## Elastic constant C44, elastic constant C13 and elastic constant C33 for a set of crystals that contain cobalt

The elastic constant C44, elastic constant C13 and elastic constant C33 of 20 crystals that contain cobalt are given in the table below. None of these values is measured: each was calculated with MACE-MPA-0 in MACE 0.3.16.

| crystal | structure | C44 (GPa) | C13 (GPa) | C33 (GPa) |
|---|---|---|---|---|
| Zr4CoHg | I422 | 24 | 86.56 | 160.75 |
| Co3W3SiGe2 | P-6 | 127 | 195.41 | 283.03 |
| Co5CuAg6 | P3m1 | 28 | 62.31 | 183.22 |
| Sc2InCo | P4/mmm | 52 | 74.52 | 98.09 |
| FeCoNi2 | P4mm | 120 | 150.43 | 277.15 |
| Ta2Co3Si4 | P-3m1 | 73 | 145.61 | 301.04 |
| Co2NiRu | R3m | 108 | 114.51 | 403.65 |
| VCoCu | I4mm | 96 | 127.88 | 222.69 |
| Al6CoNi | P-6m2 | 47 | 52.28 | 288.48 |
| FeCo3Ni3Pt | P4mm | 131 | 163.03 | 286.55 |
| CoNi2Pd | P3m1 | 68 | 112.35 | 324.92 |
| Co2AuSn | P4/mmm | 84 | 120.79 | 132.07 |
| CoNi3PtGe | P3m1 | 27 | 130.51 | 285.01 |
| TiCo2Ag | P4/mmm | 121 | 161.21 | 237.74 |
| CoAuSn | I4/mmm | 13 | 82.91 | 147.10 |
| Ti3Co3Si2Pb | P-62m | 87 | 135.19 | 198.18 |
| MnCo4Ni3 | P-4m2 | 135 | 137.56 | 273.47 |
| Co3Ni4Pd8Pt | R3m | 60 | 110.56 | 312.29 |
| Co8Si7Ge | R3 | 123 | 158.89 | 416.48 |
| Co3NiRu3 | R3m | 113 | 113.85 | 396.34 |

The elastic constant C44 is highest for MnCo4Ni3, at 135 GPa, and lowest for CoAuSn, at 13 GPa. On the whole, crystals with a higher elastic constant C13 also have a higher elastic constant C44, although the pattern is not perfect. Ta2Co3Si4 and Co3NiRu3 are a case where the tendency fails, since Ta2Co3Si4 has the higher elastic constant C13 (145.61 GPa compared with 113.85 GPa) but an elastic constant C44 that is lower (73 GPa compared with 113 GPa). A further exception is found with CoNi3PtGe and CoNi2Pd. Here CoNi3PtGe has the higher elastic constant C13 (130.51 GPa against 112.35 GPa), yet its elastic constant C44 is lower than that of CoNi2Pd (27 GPa against 68 GPa).